Calculations with vdW-DF-C09 in SIESTA provided the effective hole mass and mean nearest-neighbour distance of the 7 crystals that contain mercury collected in the following table. The mean atomic mass follows from the formula of each compound and is included for reference, not as a calculated result.

```
crystal,structure,mean atomic mass (u),hole mass (mₑ),mean nearest-neighbour distance (Å)
Cd4HgSe5,Cm,104.5,0.09,2.628
Zn2HgTe3,I-4m2,119.0,0.09,2.705
Cd4HgTe5,Cm,128.8,0.11,2.799
Cd4HgS5,Cm,81.1,0.23,2.516
Cs2HgSe,Heusler,136.3,0.92,3.603
Cs2HgS,Heusler,124.6,1.04,3.536
MgHgO2,R-3m,64.2,1.32,2.026
```

The values given here reveal no systematic dependence of the mean atomic mass on the effective hole mass. Descending one group of the periodic table in a single element gives the series Cd4HgS5 0.23 mₑ, Cd4HgSe5 0.09 mₑ, Cd4HgTe5 0.11 mₑ, along which the effective hole mass shows no uniform trend.